Calculated values of minimum optical phonon frequency and maximum zone-centre phonon frequency without LO shift are given for 8 crystals that contain arsenic. All calculations were carried out in UPET 0.3.1 at the PET-OMAD-S+D3(BJ) level.

```
crystal,structure,min. optical phonon at Γ (cm⁻¹),"max. phonon at Γ, no LO shift (cm⁻¹)"
As2Te2Se,R-3m,61,213.04
Ga4InSb3As2,I-4m2,30,248.62
In6SbAsP4,Cm,43,339.35
Ga2AsP,P3m1,57,352.60
GaAlAs2,R3m,56,364.31
Ir2SbAsS2,P2_1,108,393.72
LiAsF6,R-3,108,671.05
CsAsF6,R-3m,14,675.24
```

No clear relation between minimum optical phonon frequency and maximum zone-centre phonon frequency without LO shift is apparent in this table.